Here we look at 6 crystals that contain mercury. For each one, the table gives the mean nearest-neighbour distance, Fermi velocity, density and density of states near the Fermi level as calculated with revPBE using SIESTA.

```
crystal           mean nearest-neighbour distance (Å)  mean Fermi velocity (×10⁵ m/s)  density (g/cm³)  DOS within 0.2 eV of the Fermi level (states/eV per atom)
LiHg (CsCl type)                               2.8547                            12.2            9.621                                                       0.29
Li3Hg (Fm-3m)                                  2.8026                             8.5            5.424                                                       0.39
HgS (rock salt)                                2.7785                             4.7            9.005                                                       0.40
CaHg (CsCl type)                               3.2291                             7.8            7.710                                                       0.56
YHg (CsCl type)                                3.1969                             3.5            9.557                                                       1.07
LaHg (CsCl type)                               3.3832                             3.4            9.455                                                       1.36
```

Looking down the column, LaHg has the largest mean nearest-neighbour distance in the table (3.3832 Å), while HgS has the smallest (2.7785 Å). As a general pattern, the mean nearest-neighbour distance tends to be larger where the density of states near the Fermi level is higher. Some crystals may not follow it. Exceptions do occur, such as HgS compared with LiHg. With 0.40 states/eV per atom against 0.29 states/eV per atom, HgS has the higher density of states near the Fermi level, but its mean nearest-neighbour distance (2.7785 Å) is smaller than that of LiHg (2.8547 Å).